This table brings together 9 crystals of space group Pmn2_1 that contain arsenic and reports their lattice parameter a and shear modulus, which we compute with MACE-MPA-0 in MACE 0.3.16.

```
crystal,a (Å),shear modulus (GPa)
InBAsP,3.7334,28.1
Al3Ga3As4P2,3.9993,38.1
GaNi2As,3.4922,42.9
ScVAlAs,3.7526,44.8
AlPtIrAs,3.6381,49.1
Ni2SiAs,3.4423,57.9
VNiAs2,3.4389,59.6
VCoAs2,3.4165,69.8
VFeAs2,3.3548,73.9
```

At the top of the range in shear modulus stands VFeAs2 with 73.9 GPa. At the bottom stands InBAsP with 28.1 GPa. The lattice parameter a and the shear modulus mostly move in opposite directions in this table. Al3Ga3As4P2 and InBAsP run against this trend: Al3Ga3As4P2 has the larger lattice parameter a (3.9993 Å against 3.7334 Å), yet its shear modulus is higher, 38.1 GPa against 28.1 GPa. Of the crystals in the table, 4 contain vanadium. Their mean shear modulus is 62.0 GPa, against 43.2 GPa for the remainder.